Listed here are 11 crystals that contain lead with their densities of states near the Fermi level. The values were calculated with r2SCAN, using VASP. The geometries were taken from an earlier relaxation with PBEsol. The mean atomic mass is not a calculated result but follows directly from the formula.

```
crystal     structure  DOS within 0.2 eV of the Fermi level (states/eV per atom)  mean atomic mass (u)
SiGe3Pb2           Cm                                                       0.07                110.06
Li4MgPbO4        C2/m                                                       0.11                 32.33
GePb4C3         P-4m2                                                       0.17                117.18
GeSn2Pb5         Pmm2                                                       0.18                168.26
TiNbPb2O6      P4/mmm                                                       0.24                 65.12
Pb3SbP           Pmm2                                                       0.28                154.87
Ca2Sn5Pb         Pmmm                                                       0.34                110.11
AgSnPb           Fmmm                                                       0.37                144.59
TiRePb2O6       Fm-3m                                                       0.45                 74.45
Zn3GaNi3Pb       Amm2                                                       0.47                 81.14
NiPdPb         P4/nmm                                                       0.52                124.10
```

The values give no sign of a systematic link between the density of states near the Fermi level and the mean atomic mass. The 3 crystals that contain germanium have a mean density of states near the Fermi level of 0.14 states/eV per atom, against 0.35 states/eV per atom for the others.